# On the gap between filled and empty levels and maximum atomic spin moment of point defects in crystals that contain zirconium

For 10 point defects in crystals that contain zirconium, the gap between filled and empty levels and maximum atomic spin moment were calculated with LDA using VASP, and the results are given in the following table. Relaxation of the crystal structures had been carried out beforehand with r2SCAN.

| crystal | crystal structure | defect | gap between filled and empty levels (eV) | max. spin moment of an atom (μB) |
|---|---|---|---|---|
| ZrO2 | I4_1/amd | N-doped, cell of 30 atoms | 0.39 | 0.48 |
| Mg2ZrO4 | I-42d | 12.5% N | 0.32 | 0.51 |
| ZrSn2S6 | – | 8.33% P, sheet | 0.22 | 0.26 |
| Zr3TiO8 | P-43m | Bi-doped, cell of 48 atoms | 0.21 | 0.20 |
| ZrHf2GeO8 | I-42m | F interstitial, cell of 25 atoms | 0.00 | 0.17 |
| ZrHfO4 | I-4m2 | 20% Y | 0.00 | 0.11 |
| ZrSiO4 | I4_1/a | In-doped, cell of 60 atoms | 0.00 | 0.06 |
| Zr2HfTiO8 | C222 | Sb-doped, cell of 36 atoms | 0.00 | 0.16 |
| Ba4Zr3O10 | I4/mmm | Cs-doped, cell of 34 atoms | 0.00 | 0.24 |
| Zr3Si3N8 | R3 | Ge-doped, cell of 28 atoms | 0.00 | 0.11 |

A larger maximum atomic spin moment was usually found in the crystals whose gap between filled and empty levels was larger. This tendency did not hold for N-doped ZrO2 and Mg2ZrO4 with 12.5% N. Although N-doped ZrO2 had the larger gap between filled and empty levels (0.39 eV against 0.32 eV), its maximum atomic spin moment of 0.48 μB was smaller than the 0.51 μB of Mg2ZrO4 with 12.5% N. Of the crystals in the table, Mg2ZrO4 with 12.5% N had the largest maximum atomic spin moment, at 0.51 μB, and In-doped ZrSiO4 the smallest, at 0.06 μB.